In this section we turn to 8 crystals that contain oxygen, whose density, density of states near the Fermi level and mean nearest-neighbour distance were calculated with PBE+D3(BJ) using the unnamed code and are set out in the table below. The column of mean atomic masses is derived from the formulae and does not depend on the calculations.

| crystal | structure | density (g/cm³) | DOS within 0.2 eV of the Fermi level (states/eV per atom) | mean atomic mass (u) | mean nearest-neighbour distance (Å) |
|---|---|---|---|---|---|
| PtSO | P4/nmm | 10.688 | 0.6 | 81 | 2.280 |
| VAuO2 | R-3m | 8.683 | 0.4 | 70 | 2.148 |
| TaBiSe2O2 | P3m1 | 8.549 | 0.8 | 97 | 2.418 |
| Li2SiPbO4 | Pmmm | 6.167 | 0.1 | 39 | 1.950 |
| MoSO | P4/nmm | 5.920 | 0.6 | 48 | 2.248 |
| CoNiO4 | P2/m | 5.013 | 0.5 | 30 | 1.871 |
| GeSO | P4/nmm | 4.941 | 0.5 | 40 | 2.264 |
| CuSiO3 | Pmn2_1 | 3.788 | 0.4 | 28 | 1.665 |

Comparing the density of states near the Fermi level with the mean nearest-neighbour distance, one finds that the two mostly rise together, a higher density of states near the Fermi level going with a larger mean nearest-neighbour distance in most of the table. A departure from this tendency is seen for CoNiO4 and VAuO2. Of the two, CoNiO4 has the higher density of states near the Fermi level, 0.5 states/eV per atom compared with 0.4 states/eV per atom, whereas its mean nearest-neighbour distance, 1.871 Å, is smaller than the 2.148 Å of VAuO2.